### Table of electron affinity, ionisation energy and minimum direct gap for films with (11-20) faces

Here are calculated electron affinity, ionisation energy and minimum direct gap for 9 films with (11-20) faces. The calculations were done with r2SCAN+D4 in VASP. The crystal structures were relaxed with PBEsol before these calculations.

| crystal | crystal structure | film | electron affinity (eV) | ionisation energy (eV) | minimum direct gap (eV) |
|---|---|---|---|---|---|
| BaAg2S2(11-20) | P-3m1 | 8.6 Å | 2.604 | 4.12 | 1.52 |
| CaLi4MgSi2(11-20) | R3m | 4.5 Å | 2.758 | 2.97 | 0.33 |
| LiGaO2(11-20) | R-3m | 8.7 Å | 3.064 | 6.24 | 3.21 |
| CaIn2P2(11-20) | P6_3/mmc | 4.0 Å | 3.438 | 4.24 | 0.80 |
| GaIn2SbAs2(11-20) | P3m1 | 8.6 Å | 3.882 | 4.96 | 1.08 |
| MgHg2SeS2(11-20) | P3m1 | 8.4 Å | 4.396 | 5.97 | 1.58 |
| B10As2P3N5(11-20) | – | 7 Å, As at the surface | 4.433 | 5.01 | 1.20 |
| InAlSb2(11-20) | P3m1 | 6.7 Å | 4.490 | 5.15 | 1.12 |
| B2PN(11-20) | – | 7 Å, P at the surface | 4.710 | 5.15 | 1.12 |

Minimum direct gap ranges from 0.33 eV for CaLi4MgSi2(11-20) up to 3.21 eV for LiGaO2(11-20). Crystals with a larger minimum direct gap mostly have a higher ionisation energy as well, though not in every case. One exception is BaAg2S2(11-20): its minimum direct gap is larger than that of InAlSb2(11-20) (1.52 eV against 1.12 eV), yet its ionisation energy is lower (4.12 eV against 5.15 eV).